The following table gives the formation energy and volume per atom for 11 crystals of three elements. These values come from PET-OMAD-S calculations carried out in UPET. The column of mean atomic mass is determined by the formula, not by the calculations.

| crystal | mean atomic mass (u) | formation energy (eV/atom) | volume per atom (Å³) |
|---|---|---|---|
| NbBiTe4 (Pmn2_1) | 135.38 | -0.1995 | 30.262 |
| ScNb3Re2 (Imm2) | 116.02 | -0.0805 | 17.661 |
| ZnCdTe2 (Pmc2_1) | 108.25 | -0.3832 | 31.007 |
| Zn2PdPt (Pmmm) | 108.06 | -0.5857 | 13.829 |
| GeSn2C (Pmm2) | 80.52 | 0.5843 | 21.716 |
| TaReSi4 (C2/m) | 79.92 | -0.4608 | 13.555 |
| Ge2Sn2C (Cm) | 78.94 | 0.4718 | 21.420 |
| NbWC2 (P-6m2) | 75.19 | -0.2928 | 10.789 |
| ZnBeSe2 (Pmn2_1) | 58.08 | -0.7260 | 19.459 |
| GeSnN2 (Ima2) | 54.84 | -0.0338 | 13.810 |
| LiBC5 (Amm2) | 11.11 | -0.1351 | 9.042 |

The volume per atom spans from 9.042 Å³ for LiBC5 to 31.007 Å³ for ZnCdTe2. The mean atomic mass mostly increases together with the volume per atom. GeSn2C departs from this trend. Its volume per atom is larger than that of ScNb3Re2 (21.716 Å³ against 17.661 Å³), yet its mean atomic mass is lower (80.52 u against 116.02 u). Although their volume per atom is almost equal, at 13.829 Å³ for Zn2PdPt and 13.810 Å³ for GeSnN2, the two differ clearly in mean atomic mass: 108.06 u against 54.84 u.